For 15 point defects in crystals that contain oxygen, the table shows the gap between filled and empty levels and maximum atomic spin moment. These were obtained from HSE06 calculations in VASP 6.6.1. These calculations start from structures relaxed with r2SCAN.

```
crystal       crystal structure                                      defect  gap between filled and empty levels (eV)  max. spin moment of an atom (μB)
Ba2BiSbCl2O4               Amm2  Cl vacancy (4-fold site), cell of 29 atoms                                      0.76                              0.06
InGaZnO4                    R3m                  Hg-doped, cell of 28 atoms                                      0.00                              0.16
MgZnAl2Ga2O8               Imm2         Mg-on-Ga antisite, cell of 28 atoms                                      0.00                              0.21
Mg3ZnGe2O8                 R-3m                  In-doped, cell of 28 atoms                                      0.00                              0.23
Li3BiO4                    P2/c                                     12.5% F                                      0.72                              0.24
AlAgSiO4                    I-4                  Sn-doped, cell of 35 atoms                                      0.42                              0.27
Sc2Si2O7                   C2/m                  Sr-doped, cell of 33 atoms                                      0.41                              0.28
Sn2O3                         –           Sb-doped, sheet, cell of 30 atoms                                      1.06                              0.32
Li2SiO3                  Cmc2_1                   B-doped, cell of 36 atoms                                      2.46                              0.42
MgTi2O5                    Cmcm                  Ag-doped, cell of 48 atoms                                      2.16                              0.53
NbPO5                    P4/nmm                  Sn-doped, cell of 28 atoms                                      1.47                              0.74
CaNi4O8                    R-3m                   S-doped, cell of 26 atoms                                      1.39                              1.70
MgVO2                      C2/m                  Sr-doped, cell of 32 atoms                                      2.52                              2.59
La2MgMnO6                   R-3                  Cu-doped, cell of 40 atoms                                      2.24                              2.93
Mn2O3                      Ia-3                 O vacancy, cell of 39 atoms                                      0.55                              4.26
```

Crystals with a larger gap between filled and empty levels mostly have a larger maximum atomic spin moment as well. There are exceptions. The tendency fails for B-doped Li2SiO3 and the O vacancy in Mn2O3. Of the two, B-doped Li2SiO3 has the larger gap between filled and empty levels, with 2.46 eV against 0.55 eV. But the maximum atomic spin moment of B-doped Li2SiO3 is smaller: 0.42 μB against 4.26 μB.

Likewise, the Cl vacancy in Ba2BiSbCl2O4 has a larger gap between filled and empty levels than Sr-doped Sc2Si2O7 (0.76 eV and 0.41 eV). Its maximum atomic spin moment does not follow. It is smaller, with 0.06 μB for the Cl vacancy in Ba2BiSbCl2O4 and 0.28 μB for Sr-doped Sc2Si2O7. Of all crystals in the table, the O vacancy in Mn2O3 has the largest maximum atomic spin moment, at 4.26 μB. The smallest maximum atomic spin moment belongs to the Cl vacancy in Ba2BiSbCl2O4, at 0.06 μB.